We report the formation energy, density and mean nearest-neighbour distance of 15 crystals that contain palladium, calculated at the PBEsol level with SIESTA. The mean atomic mass is not a calculated result but follows from the formula.

```json
[
  {"crystal": "Pd3Pt2", "structure": "Immm", "formation energy (eV/atom)": -0.0259, "density (g/cm³)": 16.16, "mean nearest-neighbour distance (Å)": 2.736, "mean atomic mass (u)": 141.9},
  {"crystal": "Pd3Ru", "structure": "Cu3Au type", "formation energy (eV/atom)": 0.2076, "density (g/cm³)": 12.31, "mean nearest-neighbour distance (Å)": 2.717, "mean atomic mass (u)": 105.1},
  {"crystal": "AgPd2Sn", "structure": "Pmm2", "formation energy (eV/atom)": -0.3494, "density (g/cm³)": 11.08, "mean nearest-neighbour distance (Å)": 2.805, "mean atomic mass (u)": 109.9},
  {"crystal": "Nb6PdPt", "structure": "P4/mmm", "formation energy (eV/atom)": -0.2217, "density (g/cm³)": 10.62, "mean nearest-neighbour distance (Å)": 2.797, "mean atomic mass (u)": 107.4},
  {"crystal": "HfAlPd2", "structure": "P6_3/mmc", "formation energy (eV/atom)": -0.8427, "density (g/cm³)": 10.47, "mean nearest-neighbour distance (Å)": 2.631, "mean atomic mass (u)": 104.6},
  {"crystal": "HfTiZnPd", "structure": "P4/mmm", "formation energy (eV/atom)": -0.3918, "density (g/cm³)": 10.19, "mean nearest-neighbour distance (Å)": 2.744, "mean atomic mass (u)": 99.5},
  {"crystal": "V2Pd", "structure": "P4/nmm", "formation energy (eV/atom)": -0.1961, "density (g/cm³)": 8.51, "mean nearest-neighbour distance (Å)": 2.557, "mean atomic mass (u)": 69.4},
  {"crystal": "TiPd2PtSi3Ge", "structure": "Pm", "formation energy (eV/atom)": -0.5288, "density (g/cm³)": 8.37, "mean nearest-neighbour distance (Å)": 2.488, "mean atomic mass (u)": 76.6},
  {"crystal": "In2PdSn2", "structure": "I4mm", "formation energy (eV/atom)": -0.1879, "density (g/cm³)": 8.27, "mean nearest-neighbour distance (Å)": 3.029, "mean atomic mass (u)": 114.7},
  {"crystal": "Zr2Pd", "structure": "I4/mmm", "formation energy (eV/atom)": -0.5041, "density (g/cm³)": 8.23, "mean nearest-neighbour distance (Å)": 2.870, "mean atomic mass (u)": 96.3},
  {"crystal": "Ni2Pd2Te2SeS", "structure": "P3m1", "formation energy (eV/atom)": -0.1958, "density (g/cm³)": 8.14, "mean nearest-neighbour distance (Å)": 2.550, "mean atomic mass (u)": 87.1},
  {"crystal": "Co6PdPtSi8", "structure": "R3", "formation energy (eV/atom)": -0.6117, "density (g/cm³)": 7.95, "mean nearest-neighbour distance (Å)": 2.343, "mean atomic mass (u)": 55.0},
  {"crystal": "Co2PdS4", "structure": "spinel", "formation energy (eV/atom)": -0.5279, "density (g/cm³)": 5.52, "mean nearest-neighbour distance (Å)": 2.242, "mean atomic mass (u)": 50.4},
  {"crystal": "BaNaPdH3", "structure": "P6_3/mmc", "formation energy (eV/atom)": -0.5436, "density (g/cm³)": 4.76, "mean nearest-neighbour distance (Å)": 2.031, "mean atomic mass (u)": 45.0},
  {"crystal": "K2PdF6", "structure": "Fm-3m", "formation energy (eV/atom)": -2.2525, "density (g/cm³)": 3.61, "mean nearest-neighbour distance (Å)": 2.137, "mean atomic mass (u)": 33.2}
]
```

Crystals with a higher mean atomic mass tend to have a higher density as well. Compared with HfAlPd2, In2PdSn2 has a higher mean atomic mass (114.7 u versus 104.6 u) and yet a lower density (8.27 g/cm³ versus 10.47 g/cm³). Although its atoms are heavier, In2PdSn2 is the less dense of the two. The reason is its larger volume per atom, 23.0 Å³ against 16.6 Å³ for HfAlPd2, since density equals mean atomic mass over volume per atom. Zr2Pd and V2Pd also deviate from this trend. Although Zr2Pd has the higher mean atomic mass (96.3 u against 69.4 u for V2Pd), its density is lower, at 8.23 g/cm³ compared with 8.51 g/cm³. The lower density of Zr2Pd compared with V2Pd, despite heavier atoms, follows from the room its atoms occupy: the volume per atom is 19.4 Å³ against 13.6 Å³. Density is mean atomic mass divided by volume per atom. The highest density in the table belongs to Pd3Pt2 (16.16 g/cm³), the lowest to K2PdF6 (3.61 g/cm³).